## Single layers, calculated density of states near the Fermi level, mean nearest-neighbour distance and band gap

Below are density of states near the Fermi level, mean nearest-neighbour distance and band gap of 9 single layers, all computed with r2SCAN in GPAW 26.7.0.

| crystal | DOS within 0.2 eV of the Fermi level (states/eV per atom) | mean nearest-neighbour distance (Å) | band gap (eV) |
|---|---|---|---|
| Ge | 0.092 | 2.3319 | 0.000 |
| CoSe2 | 0.681 | 2.3648 | 0.000 |
| NbTeSe | 0.985 | 2.6700 | 0.000 |
| Re2SeS3 | 0.282 | 2.4012 | 0.000 |
| PtTe | 0.540 | 2.5942 | 0.000 |
| SbTe2 | 0.614 | 2.9859 | 0.000 |
| Sc4SiCl4O | 0.299 | 2.4954 | 0.000 |
| Nb2CO2 | 0.189 | 2.1078 | 0.000 |
| HfTiTe2Se2 | 0.329 | 2.6621 | 0.000 |

The largest mean nearest-neighbour distance belongs to SbTe2 (2.9859 Å), the smallest to Nb2CO2 (2.1078 Å). By and large, the crystals with the higher density of states near the Fermi level are also those with the larger mean nearest-neighbour distance. Against this tendency, the density of states near the Fermi level of CoSe2 exceeds that of HfTiTe2Se2 (0.681 states/eV per atom against 0.329 states/eV per atom), while its mean nearest-neighbour distance is smaller: 2.3648 Å against 2.6621 Å.